## A table of maximum atomic spin moment and surface energy for films with (0001) faces

The table below lists the maximum atomic spin moment and surface energy of 9 films with (0001) faces, all calculated with PBEsol in VASP 6.6.1.

```
crystal	crystal structure	film	max. spin moment of an atom (μB)	surface energy (J/m²)
Li2MnO2(0001)	P-3m1	20.9 Å	4.419	0.470
Fe3Ge(0001)	P6_3/mmc	6.2 Å	2.305	1.911
Pr(0001)	hcp	5.6 Å	2.036	0.993
Co(0001)	hcp	4.0 Å	1.661	2.461
Co2Ru(0001)	CdI2 type	12.2 Å	1.485	2.721
TiNiO3(0001)	R-3	4.5 Å	1.469	1.962
VGe2(0001)	P6_222	10.9 Å	1.273	1.765
NiPt2(0001)	CdI2 type	6.5 Å	0.988	1.392
Sr3MnN3(0001)	P6_3/m	5.2 Å	0.494	0.632
```

The maximum atomic spin moment is largest for Li2MnO2(0001) (4.419 μB) and smallest for Sr3MnN3(0001) (0.494 μB). We looked for a connection between maximum atomic spin moment and surface energy in these data but found none that is clear.